# Gap between filled and empty levels and maximum atomic spin moment across hydrogen interstitials in crystals that contain oxygen

The table lists the gap between filled and empty levels and maximum atomic spin moment of 6 hydrogen interstitials in crystals that contain oxygen, calculated with PBE in CP2K 2026.2. The calculations start from structures already relaxed with r2SCAN.

| crystal | crystal structure | defect | gap between filled and empty levels (eV) | max. spin moment of an atom (μB) |
|---|---|---|---|---|
| CaMo2PbO8 | I-4 | H interstitial, cell of 25 atoms | 0.45 | 0.872 |
| MgCr2O4 | I4_1/amd | H interstitial, cell of 29 atoms | 0.33 | 3.635 |
| RbLuO2 | R-3m | H interstitial, cell of 29 atoms | 0.00 | 0.246 |
| Y2O3 | R-3c | H interstitial, cell of 31 atoms | 1.25 | 0.611 |
| NaReO4 | I4_1/a | H interstitial, cell of 25 atoms | 0.48 | 0.672 |
| LaYGeO5 | Pc | H interstitial, cell of 33 atoms | 0.70 | 0.496 |

Knowing the gap between filled and empty levels tells us little about the maximum atomic spin moment here. The H interstitial in RbLuO2 shows the smallest maximum atomic spin moment, 0.246 μB, and the H interstitial in MgCr2O4 the largest, 3.635 μB.